### Calculation of band gaps for crystals that contain tin

Calculations were carried out with ABINIT 10.8.3 at the WC level for 12 crystals that contain tin. The band gaps obtained are listed below. The geometries used were obtained from a preceding relaxation with PBEsol. The mean atomic mass is not a result of the calculations but follows directly from the chemical formula.

| crystal | structure | mean atomic mass (u) | band gap (eV) |
|---|---|---|---|
| GeSnPb2 | P-4m2 | 151.44 | 0.0 |
| ZnSnBi2O6 | R3 | 69.80 | 3.0 |
| Sr2HfSnO6 | P4/mmm | 56.84 | 2.7 |
| Sr3HfSnO7 | I4mm | 56.00 | 3.0 |
| SnO2 | P3_221 | 50.24 | 1.7 |
| Si4Ge2SnC | P3m1 | 48.54 | 0.0 |
| Sr2TiSnO6 | P4/mmm | 43.78 | 2.9 |
| MgZnSnO4 | Imma | 38.91 | 1.5 |
| SnSiO4 | Cmmm | 35.13 | 2.0 |
| SnSiO4 | P2_1/c | 35.13 | 2.1 |
| Si4SnC3 | P3m1 | 33.39 | 0.0 |
| TiSi2SnO8 | P3 | 29.23 | 3.5 |

Averaged over the 9 crystals that contain oxygen, the band gap is 2.5 eV. For the remaining crystals, the average is 0.0 eV. From the values obtained, no clear connection between the mean atomic mass and the band gap is found.

Band gaps calculated with WC are usually smaller than measured ones. Whether all of these crystals can be made is not shown by calculations of this kind, and some of them exist only on paper.